## Worked example: mean nearest-neighbour distance and density of states near the Fermi level of films with (001) faces that contain nickel

The table below lists the mean nearest-neighbour distance and density of states near the Fermi level of 9 films with (001) faces that contain nickel, all calculated with PBEsol in Quantum ESPRESSO.

```
crystal,crystal structure,film,mean nearest-neighbour distance (Å),DOS within 0.2 eV of the Fermi level (states/eV per atom)
TaNiB2(001),Pnma,8.1 Å,1.9754,0.5
Co3Ni2(001),C2/m,3.9 Å,2.3394,1.5
Al2CoNi(001),P2_1,4.6 Å,2.3404,0.8
Ni4Mo(001),I4/m,3.5 Å,2.3732,1.3
Ni(001),fcc,5.2 Å,2.4130,1.6
FeNi2(001),P2/m,6.0 Å,2.4379,1.0
MnFeNi2(001),–,"9 Å, Mn at the surface",2.4437,1.0
VNi2(001),–,"8 Å, Ni at the surface",2.4549,1.4
LaMg2Ni(001),Cmcm,8.2 Å,2.7178,0.7
```

The density of states near the Fermi level ranges from 0.5 states/eV per atom for TaNiB2(001) up to 1.6 states/eV per atom for Ni(001). For this set, the density of states near the Fermi level and the mean nearest-neighbour distance appear to be unrelated.